## Computed band gap and formation energy for crystals that contain chlorine

For 13 crystals that contain chlorine, the band gap and formation energy were computed with LDA in VASP, and the results appear in the table.

\begin{tabular}{lrrr}
\hline
crystal & structure & band gap (eV) & formation energy (eV/atom) \\
\hline
CaMoS2Cl & I-4m2 & 0.00 & -1.2191 \\
RbPbIBrCl & Pmmm & 0.96 & -1.3949 \\
Rb5SeCl3 & P-62m & 0.58 & -1.5314 \\
K5SeCl3 & P-62m & 0.60 & -1.5430 \\
CsRbGa2BrCl5 & Imm2 & 0.78 & -1.5571 \\
BiClO & P4/nmm & 2.53 & -1.5745 \\
CsPbBrCl2 & P4/mmm & 1.22 & -1.5935 \\
CsPbCl3 & cubic perovskite & 1.52 & -1.6411 \\
Na4BrCl3 & Pmmm & 3.34 & -1.7889 \\
K4IBrCl2 & P2/m & 3.84 & -1.9820 \\
Rb4BrCl3 & Pmmm & 4.46 & -2.0766 \\
La2I3Cl3 & Amm2 & 1.72 & -2.2524 \\
SrClF & P4/nmm & 5.54 & -3.5409 \\
\hline
\end{tabular}

The formation energy and the band gap tended to move in opposite directions in this table. One exception was RbPbIBrCl compared with K5SeCl3. Its formation energy was higher, at −1.3949 eV/atom versus −1.5430 eV/atom, but its band gap, at 0.96 eV, was larger than the 0.60 eV of K5SeCl3.